Films that contain iridium: work function, mean nearest-neighbour distance and density of states near the Fermi level

This entry records work function, mean nearest-neighbour distance and density of states near the Fermi level for 9 films that contain iridium. None of the values are measured: each comes from a PBEsol calculation in VASP.

```
crystal         crystal structure                     film  work function (eV)  mean nearest-neighbour distance (Å)  DOS within 0.2 eV of the Fermi level (states/eV per atom)
Ir6Ru(100)                   C2/m                   12.7 Å               5.212                                2.634                                                       1.15
Ir3Mo(111)             Cu3Au type                    8.9 Å               5.390                                2.614                                                       0.71
CoIrRu(0001)                    –  13 Å, Co at the surface               4.921                                2.571                                                       1.28
Al2RhIr(110)               P4/mmm                    8.4 Å               5.040                                2.534                                                       0.43
MgIr2Si(110)              Heusler                    4.2 Å               4.453                                2.527                                                       0.81
Al3CoPtIr(110)               P4mm                    6.1 Å               4.954                                2.513                                                       0.73
Ir3Ge2Pb(001)                   –   9 Å, Pb at the surface               4.289                                2.495                                                       0.59
TiIrSi2(001)               P2_1/m                   18.1 Å               4.932                                2.414                                                       0.56
NiIrSi2(100)               Pmn2_1                    3.4 Å               4.613                                2.230                                                       0.72
```

Where the mean nearest-neighbour distance is larger, the work function is mostly larger as well, though not in every case. MgIr2Si(110) goes against this: its mean nearest-neighbour distance is larger than that of TiIrSi2(001) (2.527 Å against 2.414 Å), yet its work function is smaller (4.453 eV against 4.932 eV). The same happens with CoIrRu(0001) and Al3CoPtIr(110). With 2.571 Å for CoIrRu(0001) against 2.513 Å for Al3CoPtIr(110), CoIrRu(0001) has the larger mean nearest-neighbour distance, and still its work function (4.921 eV) is smaller than that of Al3CoPtIr(110) (4.954 eV). For work function, the extremes are Ir3Mo(111) at 5.390 eV and Ir3Ge2Pb(001) at 4.289 eV, the former being the largest and the latter the smallest in the set.